**Crystals of space group C2/m that contain oxygen: calculated band gaps**

For 15 crystals of space group C2/m that contain oxygen, the band gaps were computed with PBE0. The program used was VASP. The table summarises the results. Before these calculations were made, the structures were relaxed with r2SCAN. We should point out that the mean atomic mass is simply obtained from the formula and was not calculated.

| crystal | mean atomic mass (u) | band gap (eV) |
|---|---|---|
| HfO2 | 70.16 | 7.330 |
| ScFeAu2O4 | 69.84 | 2.072 |
| HfNbO4 | 55.90 | 1.887 |
| HfGeO4 | 52.52 | 6.181 |
| InCu7O4 | 51.97 | 1.861 |
| HfTiO4 | 48.39 | 5.590 |
| Ti4Pb2O9F2 | 46.34 | 4.479 |
| ScInCu2O4 | 43.86 | 3.295 |
| ZrO2 | 41.07 | 6.784 |
| Si3SnO8 | 27.58 | 6.243 |
| Sc2Ti2O7 | 27.06 | 6.110 |
| TiO2 | 26.62 | 5.031 |
| Si3GeO8 | 23.74 | 6.920 |
| TiSi3O8 | 21.68 | 4.298 |
| Si3CO8 | 18.69 | 5.891 |

In this table, band gap and mean atomic mass show no clear relation to each other. The series TiO2 5.031 eV, ZrO2 6.784 eV, HfO2 7.330 eV is instructive. Only one element changes, moving down a group of the periodic table, and the band gap rises at every step.